## Cadmium-doped crystals: maximum atomic spin moment and distance to the site's neighbours

The table lists 9 cadmium-doped crystals with their maximum atomic spin moment and distance to the site's neighbours, calculated with PBE in VASP.

```
crystal,crystal structure,defect,max. spin moment of an atom (μB),mean distance to neighbours (Å)
Mg2Mn2N,Cmmm,"Cd-doped, cell of 30 atoms",3.7,2.988
NaFeAs,P4/nmm,"Cd-doped, cell of 24 atoms",1.8,3.040
Al3CoAg2,P3m1,"Cd-doped, cell of 24 atoms",0.7,2.657
Li2S,antifluorite,"Cd-doped, cell of 48 atoms",0.2,2.729
LaSc2AlO6,R3,"Cd-doped, cell of 40 atoms",0.1,2.349
AlGaIn2O6,P-6m2,"Cd-doped, cell of 30 atoms",0.1,2.302
Al3InO6,R3,"Cd-doped, cell of 40 atoms",0.1,2.267
LuY2ScO6,R3,"Cd-doped, cell of 40 atoms",0.1,2.364
ScGaO3,R3c,"Cd-doped, cell of 40 atoms",0.1,2.289
```

Where the distance to the site's neighbours is larger, the maximum atomic spin moment is mostly larger too. Cd-doped NaFeAs and Cd-doped Mg2Mn2N run against this. Cd-doped NaFeAs has the larger distance to the site's neighbours (3.040 Å against 2.988 Å), but its maximum atomic spin moment, 1.8 μB, is smaller than the 3.7 μB of Cd-doped Mg2Mn2N.